The table holds calculated band gaps. It covers 8 crystals with the cubic perovskite structure. The method is PBE, and the program is CP2K. The crystal structures were relaxed with LDA before these calculations. The mean atomic mass is not a result of the calculations. It follows from the formula.

```json
[
  {"crystal": "BaTiO3", "band gap (eV)": 1.9, "mean atomic mass (u)": 46.6},
  {"crystal": "SrTiO3", "band gap (eV)": 1.9, "mean atomic mass (u)": 36.7},
  {"crystal": "BaZrO3", "band gap (eV)": 3.3, "mean atomic mass (u)": 55.3},
  {"crystal": "NaSbO3", "band gap (eV)": 0.0, "mean atomic mass (u)": 38.5},
  {"crystal": "RbMnF3", "band gap (eV)": 2.9, "mean atomic mass (u)": 39.5},
  {"crystal": "NaTaO3", "band gap (eV)": 2.4, "mean atomic mass (u)": 50.4},
  {"crystal": "KTaO3", "band gap (eV)": 2.2, "mean atomic mass (u)": 53.6},
  {"crystal": "BaNbO3", "band gap (eV)": 0.0, "mean atomic mass (u)": 55.6}
]
```

The mean atomic mass does not follow the band gap in any clear way here.